Calculated minimum direct gap and layer spacing of sheets that contain bismuth

The minimum direct gap and layer spacing shown here for 7 sheets that contain bismuth are calculated values. VASP was used, with r2SCAN+rVV10 as the method.

| crystal | form | minimum direct gap (eV) | layer spacing (Å) |
|---|---|---|---|
| NbSn2BiO6 | 2 layers | 2.5 | 6.6732 |
| AgBiP2Se6 | 2 layers | 1.9 | 6.7598 |
| BiTeI | 2 layers | 1.6 | 7.0713 |
| Bi2S3 | 2 layers | 1.1 | 9.3950 |
| Bi2Te3 | turned 180°, Te over Te | 1.3 | 11.5810 |
| PbBi2Te4 | 2 layers | 0.9 | 14.3259 |
| Ge2Bi2Se5 | 2 layers | 0.7 | 16.3387 |

Among the listed crystals, the minimum direct gap is largest for NbSn2BiO6, at 2.5 eV, and smallest for Ge2Bi2Se5, at 0.7 eV. When the crystals are compared by layer spacing, those with the larger values are mostly found to have a smaller minimum direct gap. Bi2Te3 and Bi2S3 go against this. Although the layer spacing of Bi2Te3 (11.5810 Å) is larger than that of Bi2S3 (9.3950 Å), a larger minimum direct gap is obtained for Bi2Te3: 1.3 eV against 1.1 eV.